Calculations with r2SCAN in the unnamed plane-wave code give the density of states near the Fermi level and defect formation energy of the 17 point defects in crystals that contain copper listed below.

```json
[
  {"crystal": "ZrTaCu", "crystal structure": "I4mm", "defect": "Zr vacancy, cell of 26 atoms", "DOS within 0.4 eV of the Fermi level (states/eV per atom)": 0.9, "defect formation energy (eV)": 2.104},
  {"crystal": "Sc3AlCu2", "crystal structure": "P4/mmm", "defect": "Al-on-Cu antisite, cell of 24 atoms", "DOS within 0.4 eV of the Fermi level (states/eV per atom)": 0.6, "defect formation energy (eV)": -0.267},
  {"crystal": "ZnCuS2", "crystal structure": "P3m1", "defect": "Cu-on-Zn antisite, +2% biaxial strain in the (0001) plane, cell of 36 atoms", "DOS within 0.4 eV of the Fermi level (states/eV per atom)": 0.6, "defect formation energy (eV)": 1.497},
  {"crystal": "Co3CuN", "crystal structure": "Pm-3m", "defect": "N vacancy, cell of 34 atoms", "DOS within 0.4 eV of the Fermi level (states/eV per atom)": 0.6, "defect formation energy (eV)": 0.920},
  {"crystal": "Ti3Ta3Cu2Ru4", "crystal structure": "P-3m1", "defect": "Ru vacancy (8-fold site), cell of 35 atoms", "DOS within 0.4 eV of the Fermi level (states/eV per atom)": 0.5, "defect formation energy (eV)": 2.537},
  {"crystal": "Cu6SnO8", "crystal structure": "Fm-3m", "defect": "Sn-on-Cu antisite, cell of 30 atoms", "DOS within 0.4 eV of the Fermi level (states/eV per atom)": 0.4, "defect formation energy (eV)": -0.476},
  {"crystal": "Al4Co2CuRu", "crystal structure": "I4/mmm", "defect": "Cu-on-Ru antisite, cell of 32 atoms", "DOS within 0.4 eV of the Fermi level (states/eV per atom)": 0.4, "defect formation energy (eV)": 1.138},
  {"crystal": "TlCu2Te2", "crystal structure": "I4/mmm", "defect": "Tl-on-Cu antisite, cell of 25 atoms", "DOS within 0.4 eV of the Fermi level (states/eV per atom)": 0.4, "defect formation energy (eV)": 1.057},
  {"crystal": "CuAu5Sn6", "crystal structure": "R-3", "defect": "N interstitial, cell of 25 atoms", "DOS within 0.4 eV of the Fermi level (states/eV per atom)": 0.3, "defect formation energy (eV)": 1.721},
  {"crystal": "Cu2SiTe3", "crystal structure": "Imm2", "defect": "Cu-on-Si antisite, cell of 30 atoms", "DOS within 0.4 eV of the Fermi level (states/eV per atom)": 0.3, "defect formation energy (eV)": -0.139},
  {"crystal": "Cu3AsS4", "crystal structure": "P-43m", "defect": "S vacancy, cell of 31 atoms", "DOS within 0.4 eV of the Fermi level (states/eV per atom)": 0.3, "defect formation energy (eV)": 0.967},
  {"crystal": "Al2Cu", "crystal structure": "Cmcm", "defect": "Cu vacancy, cell of 35 atoms", "DOS within 0.4 eV of the Fermi level (states/eV per atom)": 0.3, "defect formation energy (eV)": 0.641},
  {"crystal": "Al3CuRu2", "crystal structure": "P4/mmm", "defect": "Al-on-Cu antisite, cell of 24 atoms", "DOS within 0.4 eV of the Fermi level (states/eV per atom)": 0.3, "defect formation energy (eV)": 0.328},
  {"crystal": "LaCuAuGe2", "crystal structure": "I-4m2", "defect": "Au-on-La antisite, cell of 25 atoms", "DOS within 0.4 eV of the Fermi level (states/eV per atom)": 0.3, "defect formation energy (eV)": 4.701},
  {"crystal": "ThCu2Si2", "crystal structure": "I4/mmm", "defect": "Cu interstitial, cell of 26 atoms", "DOS within 0.4 eV of the Fermi level (states/eV per atom)": 0.3, "defect formation energy (eV)": 3.318},
  {"crystal": "Cu", "crystal structure": "fcc", "defect": "Cu vacancy, cell of 26 atoms", "DOS within 0.4 eV of the Fermi level (states/eV per atom)": 0.3, "defect formation energy (eV)": 1.052},
  {"crystal": "InCu3O2", "crystal structure": "R-3m", "defect": "In vacancy, cell of 23 atoms", "DOS within 0.4 eV of the Fermi level (states/eV per atom)": 0.2, "defect formation energy (eV)": 0.677}
]
```

The defect formation energy ranges from -0.476 eV for the Sn-on-Cu antisite in Cu6SnO8 to 4.701 eV for the Au-on-La antisite in LaCuAuGe2. Sorting by density of states near the Fermi level leaves the defect formation energy without a recognisable pattern.

All defects are taken as neutral. Their energies are given for atoms exchanged with the pure elements.